Computed change in volume per atom and distance to the site's neighbours for point defects in crystals that contain selenium

In a series of SIESTA calculations with PBEsol+D3, the change in volume per atom and distance to the site's neighbours were determined for 8 point defects in crystals that contain selenium, and the table summarizes the outcome.

| crystal | crystal structure | defect | change in volume (%) | mean distance to neighbours (Å) |
|---|---|---|---|---|
| Bi2Te2Se | P2/m | 12.5% I | 1.19 | 3.31 |
| GaIn3Se2S2 | Pm | 25% Br | 0.56 | 2.85 |
| SnSeS | P6_3mc | 12.5% Sb, +1.6% biaxial strain in the (0001) plane | −0.89 | 2.77 |
| Cu3PSe4 | Pmn2_1 | 8.33% Hg | 2.71 | 2.63 |
| Cd2TeSe | R3m | Zn-doped, cell of 28 atoms | −1.32 | 2.57 |
| ZnHgSe2 | R3m | 14.3% Ga, −1% biaxial strain in the (0001) plane | −0.42 | 2.44 |
| Zn3Cd5Se4S4 | Cm | 20% Ga | −1.69 | 2.40 |
| Bi2SeO2 | I4/mmm | 10% Ga | −1.26 | 1.93 |

As a rule, though not without exceptions, the crystals with a larger change in volume per atom are also those with a larger distance to the site's neighbours. Not all crystals follow the trend, as Cu3PSe4 with 8.33% Hg and GaIn3Se2S2 with 25% Br show. The change in volume per atom is larger for Cu3PSe4 with 8.33% Hg (2.71 % versus 0.56 %), but the distance to the site's neighbours of Cu3PSe4 with 8.33% Hg, 2.63 Å, is smaller than that of GaIn3Se2S2 with 25% Br, 2.85 Å. The calculated change in volume per atom reaches its largest value for Cu3PSe4 with 8.33% Hg, namely 2.71 %, and its smallest for Zn3Cd5Se4S4 with 20% Ga, namely −1.69 %.